Point defects in crystals that contain phosphorus and their calculated outward shift of the neighbours and maximum shift of a host atom

For this part of the work we calculated the outward shift of the neighbours and maximum shift of a host atom of 17 point defects in crystals that contain phosphorus, using GFN1-xTB as implemented in tblite, and the results are collected in the table below.

| crystal | crystal structure | defect | mean outward shift of neighbours (Å) | max. shift of a host atom (Å) |
|---|---|---|---|---|
| AlP | zinc blende | P-on-Al antisite, cell of 54 atoms | 0.056 | 0.1 |
| In4AsP3 | P-43m | P vacancy, cell of 31 atoms | −0.449 | 0.5 |
| AlGa2In2P5 | R3m | P-on-Ga antisite (site 1 of 2), cell of 30 atoms | −0.067 | 0.3 |
| GaInAsP | P3m1 | In-on-Ga antisite (next to 1 As and 3 P), cell of 32 atoms | 0.147 | 0.2 |
| AlInP2 | Pmc2_1 | Al-on-In antisite, cell of 32 atoms | −0.214 | 0.2 |
| Al3GaSbAs2P | Amm2 | Al vacancy (next to 2 As, 1 P and 1 Sb), cell of 31 atoms | −0.231 | 0.8 |
| Al3Ga3As2P4 | Pmm2 | As-on-Al antisite (site 1 of 3), cell of 24 atoms | 0.191 | 0.2 |
| AlGaInP3 | P3m1 | P-on-Al antisite, cell of 24 atoms | −0.039 | 0.3 |
| Ga3In3AsP5 | P3m1 | As-on-Ga antisite (site 1 of 3), cell of 36 atoms | −0.012 | 0.4 |
| Al3Ga2As2P3 | Imm2 | Ga-on-Al antisite (site 2 of 2), cell of 30 atoms | 0.064 | 0.1 |
| Ga5As3P2 | R3m | Ga-on-P antisite (site 2 of 2), cell of 30 atoms | 0.042 | 0.4 |
| Al4AsP3 | P-43m | As-on-P antisite, cell of 32 atoms | 0.054 | 0.1 |
| AlIn3P4 | P-4m2 | P-on-In antisite (site 1 of 2), cell of 32 atoms | −0.370 | 0.4 |
| In7As2P5 | Imm2 | P-on-As antisite, cell of 28 atoms | −0.046 | 0.1 |
| Al3BAs2P2 | P3m1 | P-on-Al antisite (next to 4 As), cell of 32 atoms | 0.159 | 0.2 |
| In4As3P | R3m | As vacancy (site 1 of 3), cell of 31 atoms | −0.538 | 0.6 |
| In3As2P | P3m1 | In vacancy (next to 3 As and 1 P), cell of 23 atoms | −0.315 | 0.3 |

Among these crystals, the As-on-Al antisite in Al3Ga3As2P4 has the largest outward shift of the neighbours, at 0.191 Å, while the As vacancy in In4As3P has the smallest, at −0.538 Å. There is a general tendency for the maximum shift of a host atom to be smaller where the outward shift of the neighbours is larger, even if not every crystal follows it. This tendency does not hold everywhere. The Ga-on-P antisite in Ga5As3P2 has a larger outward shift of the neighbours than the Al-on-In antisite in AlInP2 (0.042 Å against −0.214 Å), yet its maximum shift of a host atom of 0.4 Å is larger than the 0.2 Å of the Al-on-In antisite in AlInP2. On average, the outward shift of the neighbours is −0.190 Å among the 10 crystals that contain indium, compared with 0.048 Å among the rest of the table.